Density, density of states near the Fermi level and volume per atom: calculated values for crystals that contain tellurium

Below are the density, density of states near the Fermi level and volume per atom of 14 crystals that contain tellurium. Each value was computed with r2SCAN in the unnamed code.

<table>
<tr><th>crystal</th><th>density (g/cm³)</th><th>DOS within 0.2 eV of the Fermi level (states/eV per atom)</th><th>volume per atom (Å³)</th></tr>
<tr><td>La4InTe3 (I4/mmm)</td><td>6.30</td><td>0.398</td><td>34.73</td></tr>
<tr><td>Ga2TlCuTe4 (I-42m)</td><td>5.81</td><td>0.497</td><td>32.80</td></tr>
<tr><td>CdSn4Te5 (I4)</td><td>6.48</td><td>0.073</td><td>31.41</td></tr>
<tr><td>InGeSbTe4 (I-4m2)</td><td>6.24</td><td>0.311</td><td>31.16</td></tr>
<tr><td>GeTe (NiAs type)</td><td>6.10</td><td>0.139</td><td>27.27</td></tr>
<tr><td>ZrSnTe (P4/nmm)</td><td>7.61</td><td>0.210</td><td>24.55</td></tr>
<tr><td>NbTeS (R3m)</td><td>5.78</td><td>1.077</td><td>24.20</td></tr>
<tr><td>ZnHgTeS (P4/mmm)</td><td>7.75</td><td>0.303</td><td>22.81</td></tr>
<tr><td>HgPtTeSe (P4/mmm)</td><td>11.16</td><td>0.474</td><td>22.41</td></tr>
<tr><td>CdPtTeSe (P4/mmm)</td><td>9.59</td><td>0.321</td><td>22.25</td></tr>
<tr><td>ZnPtTeSe (P4/mmm)</td><td>9.53</td><td>0.283</td><td>20.34</td></tr>
<tr><td>BeTe (rock salt)</td><td>5.86</td><td>0.277</td><td>19.35</td></tr>
<tr><td>CoTe (NiAs type)</td><td>8.98</td><td>0.724</td><td>17.24</td></tr>
<tr><td>SrReTeO6 (P312)</td><td>6.21</td><td>0.402</td><td>14.77</td></tr>
</table>

No crystal in the table exceeds the density of states near the Fermi level of NbTeS, which is 1.077 states/eV per atom, and none falls below that of CdSn4Te5, which is 0.073 states/eV per atom. Knowing the density of states near the Fermi level of a crystal in this table does not allow a useful estimate of its volume per atom. Similar densities of states near the Fermi level do not imply similar volumes per atom. La4InTe3 has a density of states near the Fermi level of 0.398 states/eV per atom and SrReTeO6 one of 0.402 states/eV per atom, yet their volumes per atom are 34.73 Å³ and 14.77 Å³. The density of states near the Fermi level increases at each step of the series ZnPtTeSe 0.283 states/eV per atom, CdPtTeSe 0.321 states/eV per atom, HgPtTeSe 0.474 states/eV per atom, in which only one element changes, moving down a group of the periodic table.